What follows is a table of 14 nitrogen-doped crystals that contain oxygen with their distance to the site's neighbours and gap between filled and empty levels, each value calculated with r2SCAN in VASP.

| crystal | crystal structure | defect | mean distance to neighbours (Å) | gap between filled and empty levels (eV) |
|---|---|---|---|---|
| Zn2CdO3 | P6_3mc | N-doped, cell of 36 atoms | 2.097 | 0.00 |
| ZrTiPb2O6 | I4mm | N-doped, cell of 30 atoms | 2.071 | 0.00 |
| CdH2O2 | – | N-doped, sheet, cell of 35 atoms | 1.024 | 0.00 |
| InCu7O4 | C2/m | N-doped, cell of 24 atoms | 1.819 | 0.00 |
| Zn2Ni3O8 | P6_3mc | N-doped, cell of 26 atoms | 1.834 | 0.00 |
| LiNbO2 | P6_3/mmc | N-doped, cell of 32 atoms | 2.096 | 0.00 |
| ZrO2 | P4_2/nmc | N-doped, cell of 24 atoms | 2.096 | 0.94 |
| SrCaO2 | R-3m | N-doped, cell of 28 atoms | 2.546 | 1.11 |
| Zn2Sn3O8 | P6_3mc | N-doped, cell of 26 atoms | 2.091 | 1.13 |
| BaSrO2 | P-6m2 | N-doped, cell of 36 atoms | 2.709 | 1.36 |
| LaP3O9 | C222_1 | N-doped, cell of 26 atoms | 1.603 | 1.61 |
| HfGeO4 | I4_1/a | N-doped, cell of 24 atoms | 1.821 | 1.73 |
| SiGe3O8 | Cmmm | N-doped, cell of 24 atoms | 1.884 | 1.80 |
| SiO2 | P1 | N-doped, cell of 24 atoms | 1.704 | 1.91 |

A similar distance to the site's neighbours does not guarantee a similar gap between filled and empty levels: N-doped Zn2CdO3 and N-doped ZrO2 have distances to the site's neighbours of 2.097 Å and 2.096 Å but gaps between filled and empty levels of 0.00 eV and 0.94 eV. The distance to the site's neighbours and the gap between filled and empty levels do not seem to be connected in any obvious way here.